Calculated band gap and mean nearest-neighbour distance of crystals that contain sodium

Listed here are the band gap and mean nearest-neighbour distance of 11 crystals that contain sodium, as obtained from vdW-DF calculations run in SIESTA. The mean atomic mass column needs no calculation, since it follows from the formula alone. A word of caution: some of the crystals listed here exist only on paper, and calculations of this kind do not show whether all of them can be made.

| crystal | structure | band gap (eV) | mean atomic mass (u) | mean nearest-neighbour distance (Å) |
|---|---|---|---|---|
| Na2Au2TeSe | Amm2 | 0.000 | 107.75 | 2.88 |
| NaScO2 | I4_1/amd | 3.494 | 24.99 | 2.15 |
| NaI3O8 | P-4 | 2.369 | 44.31 | 1.99 |
| NaAuTe | P6_3/mmc | 0.000 | 115.85 | 3.02 |
| NaLiI6O16 | P-4 | 2.313 | 43.64 | 1.98 |
| Na3Ag2F5 | Immm | 1.332 | 37.97 | 2.41 |
| NaReO4 | I4_1/amd | 3.808 | 45.53 | 1.86 |
| Na2LiAg2F5 | Imm2 | 1.149 | 36.37 | 2.33 |
| NaBS2 | R3m | 0.452 | 24.48 | 2.09 |
| NaLi2Ag2F5 | Imm2 | 1.195 | 34.76 | 2.24 |
| RbNaGeF6 | P3m1 | 5.143 | 32.79 | 2.05 |

The 4 crystals that contain oxygen have a mean band gap of 2.996 eV. For the others, the mean is 1.324 eV. In most cases, the crystals with a larger band gap are those with a smaller mean nearest-neighbour distance. Compare Na3Ag2F5 with NaBS2. The band gap of Na3Ag2F5 is larger (1.332 eV against 0.452 eV), while its mean nearest-neighbour distance is larger (2.41 Å against 2.09 Å), contrary to the tendency.